Calculations with r2SCAN in VASP were carried out for 11 crystals that contain oxygen, and the resulting effective electron mass and band gap are tabulated below. Unlike the other values, the mean atomic mass is obtained from the formula alone.

```
crystal,electron mass (mₑ),band gap (eV),mean atomic mass (u)
Ba2SrZr2SnO9 (Cmmm),0.912,4.221,53.83
Y4HfGe3O14 (R-3m),0.453,4.005,44.36
Ba2SrHf4SnO12 (I4/mmm),0.949,3.915,69.35
Mg3ZnO4 (Pm-3m),0.302,3.037,25.29
GaBiO3 (Cm),0.384,2.614,65.34
SiGe2SnO8 (Imm2),0.281,2.598,35.00
BaSrTi2O6 (R3m),0.817,2.480,41.67
Ba2CaSn3O9 (P-3m1),0.214,1.912,54.32
ZrTiGe2O6 (Pmm2),0.441,1.835,38.03
Nb2SnPb3O9 (Cm),0.955,1.552,71.34
Sr2InPO6 (P4/mmm),0.317,0.728,41.70
```

Among the crystals listed, the band gap is largest for Ba2SrZr2SnO9 at 4.221 eV and smallest for Sr2InPO6 at 0.728 eV. No systematic connection between the effective electron mass and the band gap can be made out from the values listed.

No statement on whether these crystals can be made is implied by the calculations. Some of them have not been made and exist only on paper.